### Crystals of space group R-3: net spin moments per atom

Using r2SCAN as implemented in VASP, we obtain the net spin moments per atom of 11 crystals of space group R-3, shown in the table. All crystal structures are relaxed beforehand with PBE+U. Unlike the other columns, the mean atomic mass comes directly from the formula rather than from the calculations.

```
crystal      mean atomic mass (u)  net moment per atom (μB)
RbV3O6F                      32.1                       0.3
BaVB2O6                      30.6                       0.1
NaTi2Mn6O13                  29.8                       1.1
MgMn3O7                      27.4                       0.8
Mn3FeO7                      30.2                       0.5
BaCr2Fe2O8                   37.0                       0.0
NiSnC2O6                     29.7                       0.2
Cr7Ag6O14                    45.7                       0.7
Co7SnO12                     36.2                       0.3
La2CrCoO6                    48.5                       0.3
LiVC2O6                      17.8                       0.2
```

We find no clear connection between the mean atomic mass and the net spin moment per atom of these crystals. The net spin moment per atom separates NaTi2Mn6O13 (1.1 μB) clearly from NiSnC2O6 (0.2 μB), even though their values of mean atomic mass are nearly equal at 29.8 u and 29.7 u.